**Effective hole mass and volume per atom of crystals of space group Imm2**

For 10 crystals of space group Imm2, the table gives the effective hole mass and volume per atom as obtained from PBEsol calculations carried out with VASP 6.6.1.

| crystal | hole mass (mₑ) | volume per atom (Å³) |
|---|---|---|
| Al2InSbAs2 | 0.12 | 26.439 |
| AgAu3Bi4O8 | 1.64 | 17.614 |
| Mg4H5F3 | 1.24 | 10.435 |
| Zn4CdSe4S | 0.26 | 22.810 |
| Al3Ga2As4P | 0.20 | 22.306 |
| SiGeSn2O8 | 1.36 | 10.430 |
| AlGa2In2P5 | 0.21 | 22.174 |
| Al3Sb2As | 0.19 | 27.051 |
| Al4GaP4N | 0.44 | 18.169 |
| Al2Ga3Sb5 | 0.08 | 28.900 |

Of the crystals listed, Al2Ga3Sb5 has the largest volume per atom, 28.900 Å³, and SiGeSn2O8 the smallest, 10.430 Å³. On the whole, the effective hole mass is smaller where the volume per atom is larger. AgAu3Bi4O8 and Mg4H5F3 go against this trend. AgAu3Bi4O8 has the larger volume per atom of the two (17.614 Å³ against 10.435 Å³), yet its effective hole mass, 1.64 mₑ, is larger than that of Mg4H5F3, 1.24 mₑ. The mean volume per atom is 27.463 Å³ for the 3 crystals that contain antimony and 17.705 Å³ for all other crystals in the table.